### Calculated values for crystals that contain phosphorus: formation energy and volume per atom

The table that follows gives calculated values of formation energy and volume per atom for 8 crystals that contain phosphorus. All calculations were run in VASP with PBEsol.

| crystal | structure | formation energy (eV/atom) | volume per atom (Å³) |
|---|---|---|---|
| TaNbP2 | Pc | -1.07 | 15.501 |
| Al7SbAs2P4 | Cm | -0.44 | 22.243 |
| GaB4P2N3 | R3m | -0.41 | 9.295 |
| AlB3AsP3 | P3m1 | -0.17 | 14.041 |
| Al4SbAs2P | R3m | -0.34 | 23.768 |
| TaNb5P6 | Pmm2 | -1.08 | 15.566 |
| Al2Ga4As5P | Cm | -0.37 | 22.326 |
| Sr6BiPN2 | Fm-3m | -0.89 | 26.543 |

At the upper end of the formation energy values stands AlB3AsP3 with -0.17 eV/atom. The lower end is held by TaNb5P6, with -1.08 eV/atom. Across these crystals, formation energy and volume per atom appear to vary independently of one another.